The following table gathers 12 crystals that contain aluminium. For each of them, the effective hole mass, density, formation energy and mean nearest-neighbour distance were obtained by calculation with SCAN in GPAW.

| crystal | structure | hole mass (mₑ) | density (g/cm³) | formation energy (eV/atom) | mean nearest-neighbour distance (Å) |
|---|---|---|---|---|---|
| Al3InSb2As2 | Pmm2 | 0.16 | 4.513 | -0.3331 | 2.5561 |
| Al2SbAs | P3m1 | 0.25 | 4.019 | -0.3651 | 2.5173 |
| Al2Ga2SbAs3 | P-4m2 | 0.16 | 4.609 | -0.3704 | 2.4910 |
| Al2SbAs | P-4m2 | 0.21 | 4.024 | -0.3791 | 2.5309 |
| AlGa4As5 | I-4 | 0.14 | 4.952 | -0.4254 | 2.4546 |
| AlGa5As4P2 | Pmm2 | 0.17 | 4.632 | -0.4332 | 2.4184 |
| AlGa2AsP2 | P3m1 | 0.24 | 3.948 | -0.5028 | 2.3796 |
| AlAuSe2 | I-42d | 0.21 | 6.622 | -0.5419 | 2.4523 |
| Al2CuAuSe4 | I-4 | 0.43 | 5.768 | -0.6312 | 2.4263 |
| Al3As2P | I-4m2 | 0.29 | 3.290 | -0.6505 | 2.4185 |
| AlCuSe2 | I-42d | 0.47 | 4.793 | -0.7216 | 2.4050 |
| AlBN2 | P3m1 | 0.78 | 3.330 | -1.1019 | 1.6394 |

The effective hole mass spans a range from 0.14 mₑ for AlGa4As5 up to 0.78 mₑ for AlBN2. On the whole, the effective hole mass is smaller where the formation energy is higher. This is a tendency, not a strict law. Compare Al2SbAs (P3m1) with AlGa5As4P2. The formation energy is -0.3651 eV/atom for Al2SbAs (P3m1) and -0.4332 eV/atom for AlGa5As4P2, so that of Al2SbAs (P3m1) is higher. Even so, the effective hole mass of Al2SbAs (P3m1), 0.25 mₑ, is larger than that of AlGa5As4P2, 0.17 mₑ. If we separate the 8 crystals that contain arsenic from the rest, the mean effective hole mass is 0.20 mₑ in the first group and 0.47 mₑ in the second.